VASP 6.6.1 calculations at the PBE level supplied the band gap, density and heat capacity at 300 K of the 12 crystals that contain aluminium collected here. The mean atomic mass column is read off the formula, not computed in the runs.

```json
[
  {"crystal": "Al2RhIr", "structure": "P4/mmm", "band gap (eV)": 0.00, "mean atomic mass (u)": 87.3, "density (g/cm³)": 10.64, "isobaric heat capacity at 300 K (J/(K·mol of atoms))": 23.0},
  {"crystal": "ScAl3", "structure": "Cu3Au type", "band gap (eV)": 0.00, "mean atomic mass (u)": 31.5, "density (g/cm³)": 3.02, "isobaric heat capacity at 300 K (J/(K·mol of atoms))": 23.0},
  {"crystal": "ZrAl3", "structure": "Cu3Au type", "band gap (eV)": 0.00, "mean atomic mass (u)": 43.0, "density (g/cm³)": 4.14, "isobaric heat capacity at 300 K (J/(K·mol of atoms))": 23.2},
  {"crystal": "Al4SbP3", "structure": "P-43m", "band gap (eV)": 0.57, "mean atomic mass (u)": 40.3, "density (g/cm³)": 2.92, "isobaric heat capacity at 300 K (J/(K·mol of atoms))": 21.5},
  {"crystal": "Al2Cu", "structure": "antifluorite", "band gap (eV)": 0.00, "mean atomic mass (u)": 39.2, "density (g/cm³)": 4.03, "isobaric heat capacity at 300 K (J/(K·mol of atoms))": 23.2},
  {"crystal": "LiScAl6", "structure": "Fm-3m", "band gap (eV)": 0.00, "mean atomic mass (u)": 26.7, "density (g/cm³)": 2.62, "isobaric heat capacity at 300 K (J/(K·mol of atoms))": 23.2},
  {"crystal": "Al4Sb3P", "structure": "P-43m", "band gap (eV)": 0.78, "mean atomic mass (u)": 63.0, "density (g/cm³)": 3.79, "isobaric heat capacity at 300 K (J/(K·mol of atoms))": 22.5},
  {"crystal": "AlN", "structure": "zinc blende", "band gap (eV)": 3.31, "mean atomic mass (u)": 20.5, "density (g/cm³)": 3.19, "isobaric heat capacity at 300 K (J/(K·mol of atoms))": 15.5},
  {"crystal": "Al3BN4", "structure": "P-43m", "band gap (eV)": 3.36, "mean atomic mass (u)": 18.5, "density (g/cm³)": 3.27, "isobaric heat capacity at 300 K (J/(K·mol of atoms))": 14.6},
  {"crystal": "AlSb", "structure": "zinc blende", "band gap (eV)": 1.22, "mean atomic mass (u)": 74.4, "density (g/cm³)": 4.08, "isobaric heat capacity at 300 K (J/(K·mol of atoms))": 22.9},
  {"crystal": "AlB3N4", "structure": "P-43m", "band gap (eV)": 3.60, "mean atomic mass (u)": 14.4, "density (g/cm³)": 3.39, "isobaric heat capacity at 300 K (J/(K·mol of atoms))": 11.2},
  {"crystal": "AlInP2", "structure": "P-4m2", "band gap (eV)": 1.57, "mean atomic mass (u)": 50.9, "density (g/cm³)": 3.61, "isobaric heat capacity at 300 K (J/(K·mol of atoms))": 21.9}
]
```

The 3 crystals that contain nitrogen have a mean heat capacity at 300 K of 13.8 J/(K·mol of atoms), against 22.7 J/(K·mol of atoms) for the rest. A higher heat capacity at 300 K generally goes with a smaller band gap here, although individual crystals may not follow it. The rule does not hold for every pair. AlSb has a higher heat capacity at 300 K than Al4SbP3 (22.9 J/(K·mol of atoms) against 21.5 J/(K·mol of atoms)), yet a larger band gap (1.22 eV against 0.57 eV).